# Computed values for crystals that contain manganese: maximum atomic spin moment and formation energy

For 8 crystals that contain manganese we have calculated the maximum atomic spin moment and formation energy with PBE, using VASP 6.6.1, and the results are collected in the following table. The mean atomic mass in the table is not a result of the calculations. It follows directly from the formula.

| crystal | max. spin moment of an atom (μB) | formation energy (eV/atom) | mean atomic mass (u) |
|---|---|---|---|
| La2Mn17C2 (C2/m) | 2.73 | 0.01 | 58.85 |
| Lu4Mn13C4 (Cmmm) | 2.52 | 0.01 | 69.62 |
| Mn9AgIr2N3 (P-3m1) | 3.00 | -0.14 | 68.58 |
| V3MnFeGe3 (P-31m) | 2.08 | -0.22 | 60.19 |
| LaMn2Ir2As12 (C2/m) | 0.69 | -0.46 | 90.13 |
| V2Mn12P7 (P-6) | 2.44 | -0.52 | 46.57 |
| SrMn2P4 (Fddd) | 0.19 | -0.59 | 45.91 |
| Sr3Mn2P4 (C2/c) | 2.39 | -0.82 | 55.18 |

The maximum atomic spin moment spans a range from 0.19 μB for SrMn2P4 up to 3.00 μB for Mn9AgIr2N3. The maximum atomic spin moment tends to follow the formation energy. Crystals whose formation energy is higher mostly show a larger maximum atomic spin moment, though not in every case. One departure from the rule is found in V3MnFeGe3, whose formation energy of -0.22 eV/atom is higher than the -0.52 eV/atom of V2Mn12P7, while its maximum atomic spin moment of 2.08 μB is smaller than the 2.44 μB of V2Mn12P7.

These calculations do not tell us whether every crystal listed can be made. Some of them have so far existed only on paper.